Each row gives band gap and ionisation energy for one of 11 sheets that contain platinum. The numbers were calculated with rev-vdW-DF2, using Quantum ESPRESSO.

\begin{tabular}{lrrr}
\hline
crystal & form & band gap (eV) & ionisation energy (eV) \\
\hline
PtSe2 & 2 layers & 0.3 & 5.1 \\
PtSnSe4 & 3 layers & 0.4 & 5.6 \\
Pt3Se4S2 & 2 layers & 0.5 & 5.4 \\
PtS2 & 4 layers & 0.5 & 5.7 \\
PtSeS & 2 layers & 0.5 & 5.5 \\
PdPt3S8 & 2 layers & 0.7 & 6.1 \\
PtSnP2Se6 & 2 layers & 0.8 & 5.6 \\
PtSnSe2S2 & 3 layers & 0.9 & 5.9 \\
PdPtS4 & single layer & 1.1 & 6.5 \\
PtSnS4 & single layer & 1.2 & 6.3 \\
PtSn2S6 & 2 layers & 1.4 & 6.5 \\
\hline
\end{tabular}

The largest band gap in the table belongs to PtSn2S6, at 1.4 eV. The smallest belongs to PtSe2, at 0.3 eV. The band gap tends to follow the ionisation energy. Higher values of one mostly come with higher values of the other. PtSnSe4 breaks the pattern when set beside Pt3Se4S2. Its ionisation energy is higher (5.6 eV against 5.4 eV). Its band gap, however, is smaller (0.4 eV against 0.5 eV). Averaged over the 6 crystals that contain selenium, the band gap is 0.6 eV. For the rest it is 1.0 eV.